This table holds the Fermi velocity and density of states near the Fermi level that I calculated for 6 crystals that contain antimony. The calculations were done with r2SCAN+SOC in the unnamed plane-wave code.

```json
[
  {"crystal": "InSb", "structure": "rock salt", "mean Fermi velocity (×10⁵ m/s)": 9.5, "DOS within 0.2 eV of the Fermi level (states/eV per atom)": 0.552},
  {"crystal": "InBSb2", "structure": "P3m1", "mean Fermi velocity (×10⁵ m/s)": 4.2, "DOS within 0.2 eV of the Fermi level (states/eV per atom)": 0.193},
  {"crystal": "GaSb", "structure": "rock salt", "mean Fermi velocity (×10⁵ m/s)": 11.8, "DOS within 0.2 eV of the Fermi level (states/eV per atom)": 0.480},
  {"crystal": "AlInSbN", "structure": "P3m1", "mean Fermi velocity (×10⁵ m/s)": 5.1, "DOS within 0.2 eV of the Fermi level (states/eV per atom)": 0.164},
  {"crystal": "CuSbSe2", "structure": "R-3m", "mean Fermi velocity (×10⁵ m/s)": 5.4, "DOS within 0.2 eV of the Fermi level (states/eV per atom)": 0.180},
  {"crystal": "CuSbTe2", "structure": "R-3m", "mean Fermi velocity (×10⁵ m/s)": 7.7, "DOS within 0.2 eV of the Fermi level (states/eV per atom)": 0.321}
]
```

- Sorting by Fermi velocity shows a tendency: the crystals with a higher Fermi velocity mostly have a higher density of states near the Fermi level.
- This does not hold for GaSb and InSb. Although GaSb has the higher Fermi velocity (11.8 ×10⁵ m/s against 9.5 ×10⁵ m/s), its density of states near the Fermi level of 0.480 states/eV per atom is lower than that of InSb, 0.552 states/eV per atom.
- The highest density of states near the Fermi level in the table belongs to InSb (0.552 states/eV per atom), the lowest to AlInSbN (0.164 states/eV per atom).